## Calculated maximum atomic spin moments of crystals that contain lanthanum

Calculations with PBEsol in SIESTA 5.4.2 gave the maximum atomic spin moments of 16 crystals that contain lanthanum. These values are collected in the table. Before these calculations, the structures had been relaxed with PBE. Unlike the other columns, the mean atomic mass is fixed by the formula. It was not calculated.

| crystal | mean atomic mass (u) | max. spin moment of an atom (μB) |
|---|---|---|
| La3Al2FeO9 (P4/mmm) | 44.7 | 2.736 |
| La2AlFeO6 (P4/mmm) | 45.7 | 2.284 |
| LaMnO3 (cubic perovskite) | 48.4 | 3.223 |
| La3MnAl2O9 (P4/mmm) | 44.6 | 3.369 |
| NaLaRu2O6 (Amm2) | 46.0 | 0.342 |
| NaLaRu2O6 (P4/mmm) | 46.0 | 0.317 |
| LaFeO3 (R-3c) | 48.6 | 2.967 |
| KLaRu2O6 (P4/mmm) | 47.6 | 0.302 |
| La2CoSnO6 (Fm-3m) | 55.1 | 2.474 |
| LaVO3 (Pnma) | 47.6 | 1.714 |
| La3TiAl2O9 (P4/mmm) | 44.2 | 0.489 |
| La2TiFeO6 (P4/mmm) | 47.8 | 2.973 |
| La3Al2RuO9 (P4/mmm) | 47.7 | 0.188 |
| LaTiAl2O6 (P-3m1) | 33.7 | 0.920 |
| LaFeO3 (cubic perovskite) | 48.6 | 2.829 |
| Ba2LaRuO6 (R-3) | 61.1 | 1.887 |

No clear trend links the mean atomic mass to the maximum atomic spin moment in these crystals. Of the crystals listed, 5 contain ruthenium. Their maximum atomic spin moment averages 0.607 μB, against 2.362 μB for the others.